What follows are calculated volume per atom, effective electron mass and band gap for 9 crystals that contain thallium. I did the calculations in the unnamed plane-wave code at the r2SCAN+rVV10 level. I added the mean atomic mass for comparison, but it comes straight from the formula rather than from the calculations.

```
crystal       structure  volume per atom (Å³)  electron mass (mₑ)  mean atomic mass (u)  band gap (eV)
HfTl4SnF12        P-3m1                  16.4               0.662                 74.59          4.833
CsTlSnCl6         F-43m                  28.4               0.486                 74.30          2.951
Tl2O               R-3m                  22.6               0.170                141.59          0.789
Y2TlCuS4           Cmcm                  22.6               0.612                 71.75          1.027
TlF           rock salt                  20.9               0.274                111.69          2.210
Tl2SnCl6          Fm-3m                  26.7               0.432                 82.24          2.808
CsTl3Sn2Cl12      P-4m2                  27.5               0.459                 78.27          2.876
GaTlSeS           P-6m2                  25.9               0.111                 96.28          0.701
Cs3TlSn2Cl12      P-4m2                  29.3               0.513                 70.33          3.000
```

Of all the crystals here, HfTl4SnF12 has the largest effective electron mass, 0.662 mₑ, and GaTlSeS the smallest effective electron mass, 0.111 mₑ. I see a general trend: a higher mean atomic mass usually comes with a smaller effective electron mass. Compare HfTl4SnF12 with Cs3TlSn2Cl12. The mean atomic mass of HfTl4SnF12 is 74.59 u, that of Cs3TlSn2Cl12 70.33 u, but the effective electron mass of HfTl4SnF12, 0.662 mₑ, is larger than that of Cs3TlSn2Cl12, 0.513 mₑ. Among the 5 crystals that contain tin, the mean effective electron mass is 0.510 mₑ, compared with 0.292 mₑ for the remaining ones.